## Surface energy and density of states near the Fermi level of films with (11-20) faces that contain nitrogen

This table gives surface energy and density of states near the Fermi level for 10 films with (11-20) faces that contain nitrogen, all values calculated with PBEsol in VASP 6.6.1.

| crystal | crystal structure | film | surface energy (J/m²) | DOS within 0.2 eV of the Fermi level (states/eV per atom) |
|---|---|---|---|---|
| TaNbN(11-20) | P3m1 | 4.7 Å | 2.904 | 0.76 |
| NbN(11-20) | NiAs type | 4.4 Å | 2.858 | 0.76 |
| TiNbN2(11-20) | P-6m2 | 8.7 Å | 2.902 | 0.66 |
| ZrTi2NbN4(11-20) | R3m | 4.6 Å | 2.844 | 0.60 |
| Hf4Al2CN(11-20) | P-3m1 | 6.4 Å | 2.338 | 0.57 |
| ZrN(11-20) | NiAs type | 11.1 Å | 2.772 | 0.56 |
| Ta2W2CN3(11-20) | P3m1 | 5.8 Å | 3.097 | 0.54 |
| TaMoN2(11-20) | P3m1 | 7.7 Å | 1.403 | 0.46 |
| WN(11-20) | wurtzite | 7.2 Å | 1.746 | 0.43 |
| WMo2N3(11-20) | P-6m2 | 5.7 Å | 2.171 | 0.42 |

The density of states near the Fermi level averages 0.70 states/eV per atom among the 4 crystals that contain niobium and 0.50 states/eV per atom among the rest. Crystals with a higher density of states near the Fermi level generally have a higher surface energy. Although the density of states near the Fermi level of NbN(11-20) is higher than that of Ta2W2CN3(11-20) (0.76 states/eV per atom against 0.54 states/eV per atom), its surface energy is lower (2.858 J/m² against 3.097 J/m²).